### Density of states near the Fermi level, substitution energy and distance to the site's neighbours of sulfur-doped crystals that contain phosphorus

This entry lists 9 sulfur-doped crystals that contain phosphorus together with their density of states near the Fermi level, substitution energy and distance to the site's neighbours, which I obtained from PBEsol calculations in the unnamed code.

\begin{tabular}{lrrrrr}
\hline
crystal & crystal structure & defect & DOS within 0.4 eV of the Fermi level (states/eV per atom) & substitution energy (eV) & mean distance to neighbours (Å) \\
\hline
MnNiP & P-62m & S-doped, cell of 27 atoms & 0.676 & 1.03 & 2.3790 \\
Pd3P & Pnma & S-doped, cell of 32 atoms & 0.391 & 1.32 & 2.4271 \\
Cr5P4I4 & P3m1 & S-doped, cell of 26 atoms & 0.376 & -0.36 & 2.3379 \\
WP & WC type & S-doped, cell of 36 atoms & 0.369 & 0.82 & 2.4440 \\
Nb2AsP & Imm2 & S-doped, cell of 36 atoms & 0.273 & -0.97 & 2.5412 \\
WP2 & Cmc2\_1 & S-doped, cell of 36 atoms & 0.181 & 0.29 & 2.1631 \\
AlP & NiAs type & S-doped, cell of 48 atoms & 0.132 & -1.20 & 2.5628 \\
K4PCl & R-3m & S-doped, cell of 24 atoms & 0.123 & -2.25 & 3.2210 \\
Al4PN3 & P3m1 & S-doped, cell of 32 atoms & 0.115 & -0.71 & 2.2939 \\
\hline
\end{tabular}

There is a tendency for the density of states near the Fermi level to be higher in crystals whose substitution energy is higher, but it does not hold for every pair. An exception I find is S-doped Al4PN3, whose substitution energy (-0.71 eV) is higher than that of S-doped AlP (-1.20 eV) while its density of states near the Fermi level (0.115 states/eV per atom) is lower than that of S-doped AlP (0.132 states/eV per atom). Of all entries, S-doped Pd3P comes out with the highest substitution energy (1.32 eV), while S-doped K4PCl has the lowest (-2.25 eV).